The table below lists the bulk modulus, formation energy and shear modulus of 6 crystals that contain strontium. I calculate all values with PBE in VASP.

```
crystal            bulk modulus (GPa)  formation energy (eV/atom)  shear modulus (GPa)
Sr5Ca3 (I4/mmm)                    13                        0.02                  6.5
SrCaCd2 (Heusler)                  28                       −0.34                 15.8
Sr6BiSbN2 (Fm-3m)                  45                       −0.90                 37.4
Sr3CaSe4 (Cmmm)                    43                       −2.05                 28.1
Sr2TiSnO6 (Fm-3m)                 155                       −2.68                 92.4
SrCdF4 (P4/mmm)                    78                       −3.04                 20.8
```

As a rule, though not a strict one, a crystal with a higher bulk modulus has a lower formation energy. Sr6BiSbN2 and Sr3CaSe4 go against this: Sr6BiSbN2 has the higher bulk modulus (45 GPa against 43 GPa), yet its formation energy is higher, −0.90 eV/atom against −2.05 eV/atom.